## Table of Debye temperature, minimum optical phonon frequency, formation energy and longitudinal speed of sound for crystals of space group Pnma

Using UPET 0.3.1 with PET-OMAD-S, the Debye temperature, minimum optical phonon frequency, formation energy and longitudinal speed of sound were calculated for 9 crystals of space group Pnma. The table shows the results.

<table>
<tr><th>crystal</th><th>elastic Debye temperature (K)</th><th>min. optical phonon at Γ (cm⁻¹)</th><th>formation energy (eV/atom)</th><th>longitudinal speed of sound (km/s)</th></tr>
<tr><td>TiCu</td><td>367</td><td>35.4</td><td>-0.0657</td><td>5.348</td></tr>
<tr><td>K2S3</td><td>217</td><td>36.0</td><td>-0.8297</td><td>3.608</td></tr>
<tr><td>Sr2Si</td><td>255</td><td>64.5</td><td>-0.3990</td><td>4.043</td></tr>
<tr><td>MgAgN</td><td>392</td><td>65.0</td><td>-0.0283</td><td>5.395</td></tr>
<tr><td>TiPtSi</td><td>401</td><td>78.8</td><td>-1.0730</td><td>5.450</td></tr>
<tr><td>HfPtSi</td><td>340</td><td>79.5</td><td>-1.1684</td><td>4.703</td></tr>
<tr><td>ZrPtSi</td><td>386</td><td>83.1</td><td>-1.2363</td><td>5.281</td></tr>
<tr><td>NbPdSi</td><td>417</td><td>106.2</td><td>-0.7696</td><td>5.924</td></tr>
<tr><td>Ta2C3</td><td>572</td><td>106.6</td><td>-0.1960</td><td>6.263</td></tr>
</table>

The Debye temperature ranges from 217 K for K2S3 to 572 K for Ta2C3. In most cases, a crystal with a higher longitudinal speed of sound also has a higher Debye temperature. The tendency does not hold for TiCu and ZrPtSi: TiCu has the higher longitudinal speed of sound, 5.348 km/s against 5.281 km/s, but a lower Debye temperature, 367 K against 386 K. For TiPtSi 401 K, ZrPtSi 386 K, HfPtSi 340 K, where a single element moves down its group, the Debye temperature falls every time.